The formation energy and band gap shown for these 17 crystals of space group Cm that contain sulfur are calculated values, obtained with PBEsol in Quantum ESPRESSO 7.5. No calculation is behind the mean atomic mass. The formula of each crystal determines it.

| crystal | formation energy (eV/atom) | mean atomic mass (u) | band gap (eV) |
|---|---|---|---|
| Li3AlGa2S5O | -1.185 | 30.3 | 1.579 |
| ScAl2InS6 | -1.135 | 40.6 | 1.414 |
| Li2MgSiSe3S | -1.004 | 41.9 | 2.347 |
| Mg4TeSeS2 | -1.189 | 46.0 | 1.875 |
| AlGaIn2S5O | -0.856 | 50.3 | 0.675 |
| Zn4SeS3 | -0.773 | 54.6 | 1.770 |
| Mg5PbSe3S3 | -1.127 | 55.2 | 2.002 |
| Cu5TeS4 | -0.170 | 57.4 | 0.000 |
| ZnBeTeS | -0.596 | 58.5 | 1.598 |
| Al2Ga2Se5S | -0.647 | 62.0 | 0.722 |
| Ga2Se2S | -0.587 | 65.9 | 0.499 |
| Cd5PbTeS5 | -0.503 | 88.1 | 1.168 |
| Zr2Hf4CS5 | -1.431 | 89.1 | 0.000 |
| Cd6TeSe3S2 | -0.538 | 91.9 | 0.531 |
| MgHg3Se2S2 | -0.444 | 106.0 | 0.000 |
| Hg3SeS2 | -0.180 | 124.1 | 0.000 |
| Hg5PbSe3S3 | -0.191 | 128.6 | 0.000 |

Where the mean atomic mass is higher, the band gap is usually smaller. The rule does not hold for every pair. Mg5PbSe3S3 has a higher mean atomic mass than ScAl2InS6 (55.2 u against 40.6 u), yet a larger band gap (2.002 eV against 1.414 eV). A close match in mean atomic mass does not guarantee one in band gap. Cu5TeS4 (57.4 u) and ZnBeTeS (58.5 u) show this, with band gaps of 0.000 eV and 1.598 eV. These results say nothing about whether each crystal can be made. Some of them have so far existed only on paper.